### Calculated formation energy, band gap and effective electron mass of crystals of four elements

We calculate the formation energy, band gap and effective electron mass of 9 crystals of four elements with PBEsol in VASP, and the following table reports the results. The column of mean atomic masses follows from the formulas and owes nothing to the calculations.

```
crystal             mean atomic mass (u)  formation energy (eV/atom)  band gap (eV)  electron mass (mₑ)
YSc2AlO6 (P-6m2)                    30.2                       -3.31           3.45               0.621
ZrHfSi2O8 (Amm2)                    37.8                       -2.77           2.82               0.397
YAlIn2O6 (R3)                       44.2                       -2.47           2.31               0.302
CsNb2BiO7 (P4/mmm)                  58.2                       -2.34           1.56               0.524
CsNb2SbO7 (P4/mmm)                  50.2                       -2.25           1.47               0.532
WSi3Pb3O12 (R3)                     56.9                       -2.21           3.74               3.485
Ca4In4Sb3As (R3m)                   88.3                       -0.57           0.33               0.730
ZnHgSiSe4 (I-4)                     87.1                       -0.41           1.02               0.123
Al8Sb3As2P3 (Pm)                    51.5                       -0.31           0.57               0.287
```

The table shows a general tendency for the band gap to drop as the formation energy grows. One exception concerns WSi3Pb3O12 and YAlIn2O6: WSi3Pb3O12 has the higher formation energy, -2.21 eV/atom compared with -2.47 eV/atom, but its band gap, 3.74 eV, is larger than the 2.31 eV of YAlIn2O6. The mean band gap is 2.56 eV among the 6 crystals that contain oxygen and 0.64 eV among the others.

Not every crystal in this set is known to be makeable, since calculations of this kind do not decide the question. Some exist only on paper.